The table lists the mean nearest-neighbour distance and formation energy of 12 crystals of space group P6/mmm, calculated with MACE-MPA-0 in MACE 0.3.16.

\begin{tabular}{lrr}
\hline
crystal & mean nearest-neighbour distance (Å) & formation energy (eV/atom) \\
\hline
CoPb & 2.716 & 0.333 \\
FeGe & 2.456 & -0.129 \\
HfBe2 & 2.384 & -0.178 \\
CaZn5 & 2.708 & -0.231 \\
CaZn2 & 2.803 & -0.290 \\
YNi5 & 2.493 & -0.318 \\
HfAl2Co3 & 2.450 & -0.324 \\
CaCd2 & 3.077 & -0.341 \\
EuGe2 & 2.818 & -0.512 \\
CaPt5 & 2.771 & -0.532 \\
LuCo3B2 & 2.202 & -0.534 \\
CeIr3B2 & 2.360 & -0.675 \\
\hline
\end{tabular}

CoPb has the highest formation energy in the table, 0.333 eV/atom, and CeIr3B2 has the lowest, −0.675 eV/atom. For these crystals, knowing the mean nearest-neighbour distance says little about the formation energy.